## Point defects in crystals that contain silicon, with calculated maximum gap near the Fermi level, distance to the site's neighbours and change in volume per atom

The table lists 16 point defects in crystals that contain silicon with their maximum gap near the Fermi level, distance to the site's neighbours and change in volume per atom. All values were calculated with PBE in GPAW.

```
crystal     crystal structure                                                                defect  max. gap near the Fermi level (eV)  mean distance to neighbours (Å)  change in volume (%)
SiC                    P6_3mc                                                               4.17% P                                1.73                             1.83                  −0.5
Al4SiO8                  C2/m                                                               6.25% N                                3.67                             2.01                   1.1
SiSnC2                   P3m1                                            Ta-doped, cell of 36 atoms                                0.64                             2.07                  −0.7
Si3N4                   Fd-3m                                            In-doped, cell of 28 atoms                                1.96                             2.12                   4.8
Si2N2O                 Cmc2_1                                                              12.5% Bi                                3.28                             2.17                   6.0
Si5GeC4                   I-4                                            Sn-doped, cell of 40 atoms                                0.93                             2.18                   2.3
Si3Ge                   P-3m1                                            Ga-doped, cell of 32 atoms                                0.22                             2.42                   0.1
Si2Ge                    C2/m                                                              8.33% Ga                                0.54                             2.44                   0.1
Si5Ge                    C2/m                                            Al-doped, cell of 24 atoms                                0.33                             2.44                   0.5
Si4Ge                      Cm                                                                25% Ga                                0.35                             2.45                   0.4
SiGe              zinc blende                                                              12.5% Ga                                0.34                             2.45                   1.1
SiGe3                     R3m                                            Al-doped, cell of 28 atoms                                0.22                             2.48                   0.3
Si13Ge3                    Cm                                            In-doped, cell of 32 atoms                                0.21                             2.55                   1.8
BaAlSiH                  P3m1                       25% P, +0.5% biaxial strain in the (0001) plane                                0.50                             2.55                  −0.5
Ti2Pt2SiGe                R3m  Zr-doped, −0.8% biaxial strain in the (0001) plane, cell of 24 atoms                                0.82                             2.85                   0.9
ZrHfSi2S2                P4mm                                            Sn-doped, cell of 24 atoms                                0.24                             2.86                   2.7
```

As a rule, a larger distance to the site's neighbours comes with a smaller maximum gap near the Fermi level. The trend is clear but not strict. Zr-doped Ti2Pt2SiGe and Ga-doped Si3Ge go against this tendency. Zr-doped Ti2Pt2SiGe has the larger distance to the site's neighbours of the two (2.85 Å against 2.42 Å). Yet its maximum gap near the Fermi level is larger (0.82 eV against 0.22 eV).

Split the table by whether the crystals contain carbon. The 3 that do have a mean distance to the site's neighbours of 2.03 Å. The others average 2.45 Å. Among these crystals, the distance to the site's neighbours is largest for Sn-doped ZrHfSi2S2 (2.86 Å). It is smallest for SiC with 4.17% P (1.83 Å). Si2N2O with 12.5% Bi and Sn-doped Si5GeC4 agree closely in distance to the site's neighbours, with 2.17 Å and 2.18 Å. They differ clearly in maximum gap near the Fermi level, with 3.28 eV and 0.93 eV.